**Calculated Young's modulus and bulk modulus of crystals of four elements**

We calculated the Young's modulus and bulk modulus of 11 crystals of four elements with PET-OMat-S, using UPET, and collect the results in the table below.

```
crystal             Young's modulus (GPa)  bulk modulus (GPa)
Al3Ga3Sb4As2 (Cm)                      76                  50
Sr2AgAuSb2 (P-6m2)                     63                  45
MgCd3HgSe5 (Cm)                        41                  44
Co2NiRuSi8 (R3m)                      127                 150
ScV2IN2 (P-6m2)                       183                 112
AlIn4Sb2P3 (R3m)                       61                  49
Mg3Cd3TeS5 (P3m1)                      45                  49
ZnCoSiO4 (Imma)                       183                 167
Sc4AlInRu2 (Pmmm)                     132                  97
WMoTeO9 (P3m1)                        305                 197
FeCo3Ni4B4 (Amm2)                     289                 254
```

Of all entries, the Young's modulus is highest for WMoTeO9, at 305 GPa, and lowest for MgCd3HgSe5, at 41 GPa. In general, the Young's modulus increases with the bulk modulus, so that a higher bulk modulus mostly goes along with a higher Young's modulus. This trend is not without exceptions. Mg3Cd3TeS5 has a higher bulk modulus than Sr2AgAuSb2 (49 GPa against 45 GPa), yet its Young's modulus is lower (45 GPa against 63 GPa). The 3 crystals that contain antimony have a mean Young's modulus of 67 GPa, compared with 163 GPa for the remaining crystals.